Listed below are 8 crystals that contain gallium, each with its elastic constant C33, elastic constant C44 and maximum zone-centre phonon frequency without LO shift as calculated with PBEsol in VASP. Not all of these crystals are necessarily makeable, and calculations of this kind do not settle the question. Some exist only on paper.

```
crystal,structure,C33 (GPa),C44 (GPa),"max. phonon at Γ, no LO shift (cm⁻¹)"
GaAuSiSe4,I-4,59.6,27,405.2
YGaInN3,P3m1,343.0,77,587.6
GaAs,R-3m,145.9,36,272.8
AlGa4As5,I-4,109.2,54,345.6
AlGa2PN2,I-4m2,176.8,97,622.3
Al2GaSbP2,I-4m2,110.1,48,411.9
SrGa2,P6/mmm,66.6,29,223.8
GaAuHg2Te4,I-4,59.6,24,195.6
```

- Crystals with a higher maximum zone-centre phonon frequency without LO shift mostly have a higher elastic constant C44 as well.
- One exception is GaAuSiSe4: its maximum zone-centre phonon frequency without LO shift is higher than that of GaAs (405.2 cm⁻¹ against 272.8 cm⁻¹), yet its elastic constant C44, 27 GPa, is lower than that of GaAs, 36 GPa.
- Across the table, the maximum zone-centre phonon frequency without LO shift is highest for AlGa2PN2 (622.3 cm⁻¹) and lowest for GaAuHg2Te4 (195.6 cm⁻¹).